This table covers 12 crystals that contain scandium. The elastic constant C11, mean nearest-neighbour distance and elastic constant C33 shown for each were calculated with PET-MAD-S 1.6, with UPET as the code.

```
crystal	C11 (GPa)	mean nearest-neighbour distance (Å)	C33 (GPa)
Sc2Zr2Al3 (P6/mmm)	151.99	2.824	154.9
YSc2InP4 (I4/mmm)	199.67	2.735	178.7
NaSc2AgSe4 (P4/mmm)	131.54	2.718	212.2
Sc3Ru2 (P6_3/m)	126.90	2.649	210.8
ScAgS2 (P-42_1m)	113.90	2.551	114.2
Sc5InN6 (P4/mmm)	408.94	2.229	361.4
YScGa2N4 (R-3m)	375.14	2.210	426.3
ScAl2GaN4 (R3m)	500.95	2.082	562.7
ScHfH4 (R-3m)	189.96	2.034	202.9
Sc3Al2InN6 (P3m1)	248.84	2.002	218.6
ScGa6InN8 (P-42m)	242.55	1.980	242.4
ScAl2B3N6 (P31m)	183.90	1.658	601.6
```

Of all the crystals listed, Sc2Zr2Al3 has the largest mean nearest-neighbour distance at 2.824 Å, while ScAl2B3N6 has the smallest at 1.658 Å. There is a tendency for a higher elastic constant C33 to come with a smaller mean nearest-neighbour distance, with some exceptions. One exception is Sc5InN6 compared with ScHfH4: Sc5InN6 has the higher elastic constant C33 of the two (361.4 GPa against 202.9 GPa), yet its mean nearest-neighbour distance is larger (2.229 Å against 2.034 Å).

One limit to keep in mind: calculations of this kind do not show whether a crystal can be made, and some of these exist only on paper.